Table of mean nearest-neighbour distance, Fermi velocity and density of states near the Fermi level for crystals of space group R-3m

This table collects calculated mean nearest-neighbour distance, Fermi velocity and density of states near the Fermi level for 14 crystals of space group R-3m, obtained with optB86b-vdW in VASP 6.6.1. The mean atomic mass is not a calculated result but follows from the formula.

```
crystal,mean nearest-neighbour distance (Å),mean Fermi velocity (×10⁵ m/s),mean atomic mass (u),DOS within 0.2 eV of the Fermi level (states/eV per atom)
AgRu,2.726,3.625,104,1.344
NiRu,2.573,3.712,80,1.321
RuMo,2.744,5.647,99,1.033
RhRu,2.676,6.088,102,1.033
V2GaC,2.185,3.128,46,0.628
ZrVC2,2.178,3.909,42,0.456
GaPb,3.223,12.146,138,0.455
Nb2GaC,2.343,4.789,67,0.450
Ti2GaC,2.283,4.189,44,0.357
ZrNbC2,2.279,6.031,52,0.332
ZrTaC2,2.266,7.129,74,0.290
LaZrN2,2.372,7.253,65,0.271
LuZrN2,2.306,8.184,74,0.239
ZrTiC2,2.236,5.382,41,0.155
```

Where the mean atomic mass is higher, the mean nearest-neighbour distance is usually larger too. The tendency does not hold for ZrTaC2 and LaZrN2. With 74 u against 65 u, ZrTaC2 leads in mean atomic mass, while its mean nearest-neighbour distance of 2.266 Å is smaller than the 2.372 Å of LaZrN2. Of all entries, GaPb has the largest mean nearest-neighbour distance, 3.223 Å, and ZrVC2 the smallest, 2.178 Å.